## Calculated elastic constant C11 and formation energy of crystals of space group Fm-3m

The following table contains 8 crystals of space group Fm-3m. For each, the elastic constant C11 and formation energy were computed with PBEsol in the unnamed plane-wave code.

<table>
<tr><th>crystal</th><th>C11 (GPa)</th><th>formation energy (eV/atom)</th></tr>
<tr><td>Ba2ZrTaO6</td><td>348.13</td><td>−3.1937</td></tr>
<tr><td>Ba2TiTaO6</td><td>333.25</td><td>−3.1578</td></tr>
<tr><td>Ba2TaGaO6</td><td>257.54</td><td>−2.8409</td></tr>
<tr><td>Ba2FeBiO6</td><td>255.27</td><td>−1.9638</td></tr>
<tr><td>NiCu7</td><td>223.07</td><td>−0.0023</td></tr>
<tr><td>Mg2Sc6C</td><td>74.34</td><td>−0.2023</td></tr>
<tr><td>Li3Bi</td><td>41.44</td><td>−0.5661</td></tr>
<tr><td>Li3Au</td><td>39.34</td><td>−0.3705</td></tr>
</table>

Crystals with a higher elastic constant C11 tend to have a lower formation energy, although the relation is not strict. The tendency does not hold for NiCu7 and Li3Bi: with 223.07 GPa the elastic constant C11 of NiCu7 is higher than the 41.44 GPa of Li3Bi, while the formation energy of NiCu7, −0.0023 eV/atom, is higher than that of Li3Bi, −0.5661 eV/atom. The mean formation energy is −2.7891 eV/atom for the 4 crystals that contain oxygen and −0.2853 eV/atom for all other crystals in the table. Of the crystals in the table, NiCu7 has the highest formation energy at −0.0023 eV/atom, and Ba2ZrTaO6 the lowest at −3.1937 eV/atom.